Worked example: maximum gap near the Fermi level and distance to the site's neighbours of point defects in crystals that contain oxygen

We look at 12 point defects in crystals that contain oxygen. The table gives their maximum gap near the Fermi level and distance to the site's neighbours. The values were calculated in VASP with LDA.

```
crystal    crystal structure                                                             defect  max. gap near the Fermi level (eV)  mean distance to neighbours (Å)
Li2HfO3                 C2/m                                                           16.7% Nb                                3.35                            2.033
ZrSO                   P2_13                                                            12.5% N                                2.20                            2.046
TaNbO5                    Pm                                         Br-doped, cell of 28 atoms                                1.71                            2.572
CsAlO2                 Fd-3m                                          N-doped, cell of 32 atoms                                3.65                            1.821
MgZnO2                  P3m1                                                           11.1% Ga                                1.07                            1.878
ZrGeO4                 I-4m2                                         Sc-doped, cell of 30 atoms                                3.25                            2.074
GeSn3O8                 Immm                                         Ga-doped, cell of 24 atoms                                1.40                            1.988
BaY2O4                spinel                                         Cs-doped, cell of 56 atoms                                3.26                            2.613
Ba2CaMoO6               I4/m                                                            8.33% F                                2.44                            2.161
MgZn2CdO4               Pmm2  In-doped, −3% biaxial strain in the (100) plane, cell of 32 atoms                                0.73                            2.061
KNbO3                   P4mm                    25% W, +2.25% biaxial strain in the (001) plane                                1.40                            1.953
BaSrO2                  R-3m                                         Sc-doped, cell of 28 atoms                                2.16                            2.220
```

Compare the distance to the site's neighbours with the maximum gap near the Fermi level. No clear pattern appears. Of all the crystals, N-doped CsAlO2 has the largest maximum gap near the Fermi level. It is 3.65 eV. At the other end stands In-doped MgZn2CdO4, with 0.73 eV. A similar distance to the site's neighbours does not mean a similar maximum gap near the Fermi level. ZrSO with 12.5% N and In-doped MgZn2CdO4 show this. Their distance to the site's neighbours values are 2.046 Å and 2.061 Å. Their maximum gap near the Fermi level values are 2.20 eV and 0.73 eV.